# Calculated ionisation energy, electron affinity and minimum direct gap for films with (11-20) faces

For 9 films with (11-20) faces we computed the ionisation energy, electron affinity and minimum direct gap with LAK in VASP 6.6.1, and the results are collected in the table. Before these calculations, the structures had already been relaxed with PBEsol.

```
crystal,crystal structure,film,ionisation energy (eV),electron affinity (eV),minimum direct gap (eV)
BiSb(11-20),R3m,8.9 Å,4.3,4.128,0.386
AlGaSbAs(11-20),P3m1,8.3 Å,5.2,3.800,1.714
Ge2SnS3(11-20),P3m1,5.8 Å,4.4,3.793,0.699
CdPbTeSe(11-20),P3m1,9.2 Å,5.0,3.240,2.031
Mg3P2(11-20),P-3m1,10.3 Å,4.6,3.099,1.530
Si(11-20),P6_3/mmc,"7.6 Å, H-capped",5.2,2.964,2.519
AlGaPN(11-20),P3m1,3.5 Å,5.9,2.892,3.002
AlBN2(11-20),P3m1,4.3 Å,5.1,2.762,2.402
CaMgTe2(11-20),P3m1,11.8 Å,5.5,2.516,3.005
```

In the minimum direct gap column the two ends are CaMgTe2(11-20) and BiSb(11-20): CaMgTe2(11-20) has the largest minimum direct gap with 3.005 eV, and BiSb(11-20) the smallest minimum direct gap with 0.386 eV. The ionisation energy and the minimum direct gap broadly move together here. Where the ionisation energy is higher, the minimum direct gap is mostly larger too. An example that breaks the trend is AlGaSbAs(11-20), which has a higher ionisation energy than AlBN2(11-20) (5.2 eV and 5.1 eV) but a minimum direct gap that is smaller (1.714 eV and 2.402 eV).